Each of the 8 crystals of space group Pmmm that contain tungsten in this table has its shear modulus, lattice parameter a, formation energy and minimum optical phonon frequency from a PBEsol calculation run in the unnamed plane-wave code.

| crystal | shear modulus (GPa) | a (Å) | formation energy (eV/atom) | min. optical phonon at Γ (cm⁻¹) |
|---|---|---|---|---|
| AgPtW3Mo3 | 119.58 | 3.9480 | 0.19 | 111 |
| Nb3AgPtW3 | 60.49 | 3.4216 | 0.09 | 36 |
| Ta3AgPtW3 | 75.92 | 3.4420 | 0.05 | 52 |
| CoNiW2 | 133.11 | 2.6407 | 0.02 | 85 |
| AlIrWMo | 107.61 | 3.1139 | -0.26 | 67 |
| RhIrWMo | 185.79 | 3.8616 | -0.26 | 120 |
| PtIrWMo | 193.73 | 3.8389 | -0.29 | 94 |
| Ta2NbAl12W | 104.99 | 3.8292 | -0.30 | 105 |

In most rows, minimum optical phonon frequency and lattice parameter a move together: a higher minimum optical phonon frequency usually comes with a larger lattice parameter a. The rule does not hold for every pair. CoNiW2 has a higher minimum optical phonon frequency than Nb3AgPtW3 (85 cm⁻¹ against 36 cm⁻¹), yet a smaller lattice parameter a (2.6407 Å against 3.4216 Å). Of all the crystals listed, AgPtW3Mo3 has the largest lattice parameter a (3.9480 Å) and CoNiW2 the smallest lattice parameter a (2.6407 Å). These results say nothing about whether each crystal can be made. Some of them have so far existed only on paper.